## Debye temperature and bulk modulus of crystals of space group P6_3/m

This table holds calculated Debye temperature and bulk modulus for 9 crystals of space group P6_3/m. The method is PET-OMat-S, the program UPET 0.3.1.

```
crystal   elastic Debye temperature (K)  bulk modulus (GPa)
TlFe3Se3                          142.0                  26
Si3Sb4                            157.7                  34
Sn3P4                             206.6                  36
Si3As4                            251.6                  49
Sr3AlN3                           356.6                  57
Sr3GaN3                           352.8                  60
Si3P4                             440.1                  76
Sn3N4                             295.5                 110
Si3N4                             925.4                 231
```

A higher Debye temperature tends to go with a higher bulk modulus. Exceptions exist. For Sr3AlN3, the Debye temperature is 356.6 K and the bulk modulus 57 GPa, for Sn3N4 they are 295.5 K and 110 GPa, so the Debye temperature of Sr3AlN3 is higher while its bulk modulus is lower. Of all entries, Si3N4 has the highest bulk modulus (231 GPa) and TlFe3Se3 the lowest (26 GPa).